## Computed density of states near the Fermi level and work function for sheets that contain sulfur

Using GPAW 26.7.0 with LDA, I obtained the density of states near the Fermi level and work function of 17 sheets that contain sulfur, listed in the table below. The crystal structures had been relaxed with PBE+D3(BJ) before these calculations.

```
crystal	form	DOS within 0.2 eV of the Fermi level (states/eV per atom)	work function (eV)
GeSeS	2 layers	0.15	5.733
TiSnSe2S2	single layer	0.18	6.115
TiSn2Se2S4	2 layers	0.18	6.015
TiS2	5 layers	0.20	6.100
ZrSnSe2S2	3 layers	0.21	6.291
TaBiSe2S2	2 layers	0.24	5.782
TiSeS	2 layers	0.25	5.817
TaWMoS6	2 layers	0.36	6.109
TaSnS4	2 layers	0.40	5.872
VSnS4	2 layers	0.46	6.168
ReWS4	2 layers	0.47	4.521
Ta2WS6	2 layers	0.55	6.172
VMoS4	single layer	0.55	6.172
Sn2Pb2Se3S3	single layer	0.58	5.599
VS2	parallel, S over a deeper S	0.70	5.774
TaS2	parallel, S over a hollow	0.75	6.200
NbS2	4 layers	0.84	6.364
```

For these crystals, knowing the density of states near the Fermi level says little about the work function. The 3 crystals that contain tungsten have a mean work function of 5.601 eV, compared with 6.000 eV for the others.